**The change in volume per atom, distance to the site's neighbours and maximum gap near the Fermi level of point defects in crystals that contain zinc**

We calculate the change in volume per atom, distance to the site's neighbours and maximum gap near the Fermi level of 16 point defects in crystals that contain zinc with PBE+D3 in SIESTA, and the following table reports the results.

| crystal | crystal structure | defect | change in volume (%) | mean distance to neighbours (Å) | max. gap near the Fermi level (eV) |
|---|---|---|---|---|---|
| HgZnTe2 | P6_3mc | 25% P | -10.03 | 2.44 | 0.351 |
| Zn2CdO3 | P3m1 | Ga-doped, cell of 36 atoms | -1.66 | 1.89 | 0.212 |
| ZnO | wurtzite | 12.5% Al | -0.24 | 1.83 | 0.973 |
| Mg2Zn3O5 | R3m | 6.67% N | 0.04 | 1.97 | 1.014 |
| Zn2SeS | R3m | 25% P | 0.13 | 2.33 | 1.502 |
| MgZn3O4 | I-42m | Al-doped, cell of 32 atoms | 0.29 | 1.83 | 1.381 |
| MgZn5O6 | P3m1 | 5.56% N | 0.59 | 2.02 | 1.097 |
| Mg6ZnSnO8 | C2/m | 16.7% Al | 1.29 | 1.94 | 1.438 |
| LiZnP | half-Heusler | 12.5% Ga | 1.38 | 2.50 | 0.995 |
| ZnHgS2 | P3m1 | 4.17% Sb | 1.39 | 2.64 | 0.270 |
| Cu2ZnSnS4 | I-4 | 6.25% Cl | 1.49 | 2.58 | 0.351 |
| Zn2CdS3 | I-4m2 | In-doped, cell of 30 atoms | 1.67 | 2.63 | 1.544 |
| ZnTe | wurtzite | 25% Ga, +1% biaxial strain in the (0001) plane | 2.57 | 2.76 | 0.423 |
| MgZnO2 | Cm | 11.1% La, −2% biaxial strain in the (10-10) plane | 3.24 | 2.27 | 1.613 |
| ZnCd2SeS2 | Imm2 | 25% In | 3.60 | 2.64 | 0.679 |
| MgZn4O5 | I-4m2 | 20% Cl | 17.53 | 2.57 | 1.224 |

On the whole, the change in volume per atom grows with the distance to the site's neighbours, although the trend admits exceptions. HgZnTe2 with 25% P and Al-doped MgZn3O4 depart from the trend. With a distance to the site's neighbours of 2.44 Å, HgZnTe2 with 25% P exceeds Al-doped MgZn3O4 (1.83 Å), yet the change in volume per atom of HgZnTe2 with 25% P, -10.03 %, is smaller than that of Al-doped MgZn3O4, 0.29 %. A comparison of ZnHgS2 with 4.17% Sb with MgZnO2 with 11.1% La gives one more exception. The distance to the site's neighbours is larger for ZnHgS2 with 4.17% Sb (2.64 Å) than for MgZnO2 with 11.1% La (2.27 Å), but the change in volume per atom is smaller for ZnHgS2 with 4.17% Sb (1.39 %) than for MgZnO2 with 11.1% La (3.24 %).